# Band gaps across crystals that contain lithium, as calculated

Quantum ESPRESSO calculations at the HSE06 level supplied the band gaps of the 17 crystals that contain lithium collected here. Before these calculations, the crystal structures were relaxed with PBEsol. The mean atomic mass column is read off the formula, not computed in the runs.

| crystal | mean atomic mass (u) | band gap (eV) |
|---|---|---|
| Li2NiH4 (I4/mmm) | 11 | 1.89 |
| LiZnP (half-Heusler) | 34 | 1.93 |
| LiS (P6_3/mmc) | 20 | 2.12 |
| Li2PdH4 (I4/mmm) | 18 | 2.18 |
| Li2PtH4 (I4/mmm) | 30 | 2.84 |
| Li4PC2N3 (Amm2) | 12 | 3.00 |
| KLiTaNbO6 (F-43m) | 42 | 3.27 |
| LiNbO3 (P4mm) | 30 | 3.31 |
| Li4SO (P4/mmm) | 13 | 3.80 |
| LiNbO3 (Amm2) | 30 | 3.81 |
| LiTaO3 (P4/mbm) | 47 | 3.91 |
| LiH (rock salt) | 4 | 4.06 |
| NaLiTa2O6 (R3) | 49 | 4.37 |
| LiC (Immm) | 9 | 4.59 |
| Li2O (rutile) | 10 | 5.12 |
| LiTaO3 (R3c) | 47 | 5.36 |
| LiBr (wurtzite) | 43 | 6.04 |

In this table, band gap and mean atomic mass show no clear relation. Of all the crystals listed, LiBr has the largest band gap (6.04 eV) and Li2NiH4 the smallest band gap (1.89 eV).